# Table of mean nearest-neighbour distance and Debye temperature for crystals of space group C2/m

The following table holds results for 13 crystals of space group C2/m, namely their mean nearest-neighbour distance and Debye temperature. These were computed with MACE-MPA-0+D3(BJ) in MACE. No calculation is involved in the mean atomic mass, which is obtained from the formula.

```
crystal       mean nearest-neighbour distance (Å)  elastic Debye temperature (K)  mean atomic mass (u)
Sr4MgZnB4O12                                 1.67                         504.48                 30.70
LaAlCu2O4                                    1.91                         359.05                 44.62
AlIn2Cu3O6                                   1.91                         391.79                 45.27
YGaO3                                        1.93                         449.28                 41.33
Zn2AlGa2InO8                                 1.98                         532.12                 38.57
ScAl2Ag3O6                                   2.00                         472.67                 43.21
LaAlAu2O4                                    2.02                         278.09                 77.98
LaAlAg2O4                                    2.03                         326.95                 55.70
Sc2AlGa2N5                                   2.06                         673.39                 32.64
TaPb2BiO6                                    2.15                         267.51                 90.03
LuYO3                                        2.22                         381.11                 62.37
LaLuO3                                       2.25                         307.77                 72.38
Y2InN3                                       2.39                         525.35                 55.78
```

The Debye temperature mostly runs against the mean atomic mass, so that a higher mean atomic mass tends to come with a lower Debye temperature. One exception is Y2InN3 compared with LaAlCu2O4: its mean atomic mass is higher, 55.78 u against 44.62 u, but its Debye temperature of 525.35 K is higher than the 359.05 K of LaAlCu2O4.

Another case that does not follow the tendency is Zn2AlGa2InO8 compared with Sr4MgZnB4O12. With 38.57 u, Zn2AlGa2InO8 has the higher mean atomic mass of the two, against 30.70 u for Sr4MgZnB4O12, but its Debye temperature of 532.12 K is higher than the 504.48 K found for Sr4MgZnB4O12. Among the crystals, 3 contain gallium. Their mean Debye temperature is 551.60 K, compared with 381.48 K for the remaining ones. For LaAlAg2O4 the mean atomic mass is 55.70 u, and for Y2InN3 it is 55.78 u, which is almost the same. The Debye temperature, on the other hand, is 326.95 K for LaAlAg2O4 and 525.35 K for Y2InN3. The series LaAlCu2O4 359.05 K, LaAlAg2O4 326.95 K, LaAlAu2O4 278.09 K differs only in one element, taken further down the same group each time. Along it, the Debye temperature decreases at every step.